This table covers 10 crystals that contain sulfur. It gives their minimum direct gap and mean nearest-neighbour distance, calculated with vdW-DF-cx. The program was Quantum ESPRESSO. The mean atomic mass is not a calculated result. It follows from the formula.

| crystal | mean atomic mass (u) | minimum direct gap (eV) | mean nearest-neighbour distance (Å) |
|---|---|---|---|
| In2SeS (R3m) | 85.2 | 0.6 | 2.59 |
| CuBiSCl2 (Cmcm) | 75.1 | 0.7 | 2.55 |
| CdS (P6_3mc) | 72.2 | 1.0 | 2.53 |
| GaS (R-3m) | 50.9 | 1.5 | 2.34 |
| MoS2 (P6_3/mmc) | 53.4 | 1.7 | 2.40 |
| WSeS (R3m) | 98.3 | 1.8 | 2.45 |
| WS2 (P6_3/mmc) | 82.7 | 1.8 | 2.41 |
| ZnS (P6_3mc) | 48.7 | 2.1 | 2.32 |
| Al2SeS (R3m) | 41.2 | 2.4 | 2.39 |
| ZnSO4 (F-43m) | 26.9 | 4.3 | 1.55 |

In most cases a larger mean nearest-neighbour distance goes with a higher mean atomic mass. This is a tendency, not a law. Not every pair fits. For CuBiSCl2 the mean nearest-neighbour distance is 2.55 Å and the mean atomic mass is 75.1 u. For WSeS they are 2.45 Å and 98.3 u. The mean atomic mass of CuBiSCl2 is lower, although its mean nearest-neighbour distance is larger.

Same mean nearest-neighbour distance, nearly: 2.40 Å for MoS2, 2.41 Å for WS2. The mean atomic mass, however, is 53.4 u and 82.7 u. The largest mean nearest-neighbour distance belongs to In2SeS, at 2.59 Å. The smallest mean nearest-neighbour distance belongs to ZnSO4, at 1.55 Å.